The values in the following table are band gap, formation energy and effective electron mass for 14 crystals that contain hafnium, all computed with PBEsol in VASP 6.6.1.

```
crystal,structure,band gap (eV),formation energy (eV/atom),electron mass (mₑ)
HfAl2SnO6,R3,2.69,-2.7427,0.78
HfSnN2F2,P-4m2,1.61,-1.6908,0.34
SrHfSnPbO6,P4/mmm,2.09,-2.4730,0.43
Hf4SeS7,R3m,0.32,-1.5634,0.24
CaZrHfPbO6,F-43m,3.04,-2.9337,0.37
ZrHfSiGeO8,Pm,2.46,-2.8215,0.52
BaMgHfTiO6,F-43m,1.52,-2.9920,0.34
SrHfNb2O8,Cm,2.82,-3.0325,1.48
Ba3ZrHfO7,I4mm,3.21,-3.3125,0.52
Hf2GeO6,Immm,0.81,-2.7389,0.50
La2HfZnO6,Fm-3m,1.81,-2.9936,0.64
ZrHf3O8,P2_1,3.77,-3.6494,1.32
ZrHfSn2O8,P2,3.05,-2.6557,0.40
HfSn3Se2S6,Cm,0.32,-0.6431,0.39
```

Of all entries, SrHfNb2O8 shows the largest effective electron mass (1.48 mₑ) and Hf4SeS7 the smallest (0.24 mₑ). On the whole, the formation energy falls as the effective electron mass rises: where the effective electron mass is larger, the formation energy is mostly lower.

Compare SrHfSnPbO6 and BaMgHfTiO6: effective electron mass 0.43 mₑ and 0.34 mₑ, formation energy -2.4730 eV/atom and -2.9920 eV/atom. Here the crystal with the larger effective electron mass has the higher formation energy, against the trend. The 11 crystals that contain oxygen have a mean effective electron mass of 0.66 mₑ, the others one of 0.32 mₑ. Measured band gaps are usually larger than those calculated with PBEsol.